Calculated density of states near the Fermi level, distance to the site's neighbours and change in volume per atom of point defects in crystals that contain carbon

For 16 point defects in crystals that contain carbon, we calculated the density of states near the Fermi level, distance to the site's neighbours and change in volume per atom using r2SCAN as implemented in VASP, and the results are collected here.

```
crystal     crystal structure                                             defect  DOS within 0.4 eV of the Fermi level (states/eV per atom)  mean distance to neighbours (Å)  change in volume (%)
Si3Ge2SnC2               Pmm2      25% Bi, +3% biaxial strain in the (001) plane                                                       0.20                             2.71                 4.132
Si3GeC2                  C222                         Bi-doped, cell of 24 atoms                                                       0.08                             2.49                 2.841
Hf2CN                   P-3m1                         Bi-doped, cell of 36 atoms                                                       0.27                             2.47                 2.223
Hf2SiC                   Imm2                                             25% Sn                                                       0.59                             2.37                 4.424
Zr2NbCN2                 Imm2                                              10% O                                                       0.33                             2.37                 0.181
Mo2C                     Pbcn                                             25% Si                                                       0.60                             2.37                 8.787
Hf2Nb2CN3                  Pm  16.7% O, −0.75% biaxial strain in the (001) plane                                                       0.25                             2.33                 0.269
WC                    WC type                         Cl-doped, cell of 36 atoms                                                       0.13                             2.32                 2.056
Zr3MoC4                  R-3m                                            6.25% B                                                       0.24                             2.32                 0.506
Zr3VC4                  Pm-3m                         Mo-doped, cell of 32 atoms                                                       0.36                             2.31                 0.284
HfTa2C3                I4/mmm                         Zr-doped, cell of 30 atoms                                                       0.28                             2.29                 0.326
HfNbCN                    R3m                                             25% Zr                                                       0.32                             2.29                 0.554
TaNbCN                   Pmm2                                            12.5% O                                                       0.47                             2.28                 0.048
TiTa2CN2                   Pm                                              25% B                                                       0.38                             2.25                 0.895
ZrTiC2                   R-3m                                            14.3% W                                                       0.18                             2.19                -0.321
Si2GeC                   Pmm2                          B-doped, cell of 32 atoms                                                       0.11                             2.04                -3.192
```

- Si3Ge2SnC2 with 25% Bi shows the largest distance to the site's neighbours in the table, at 2.71 Å, while B-doped Si2GeC shows the smallest, at 2.04 Å.
- As a general tendency, the change in volume per atom is larger in crystals whose distance to the site's neighbours is larger.
- Zr2NbCN2 with 10% O and TiTa2CN2 with 25% B go against this trend: Zr2NbCN2 with 10% O has the larger distance to the site's neighbours of the two (2.37 Å against 2.25 Å), yet its change in volume per atom is smaller (0.181 % against 0.895 %).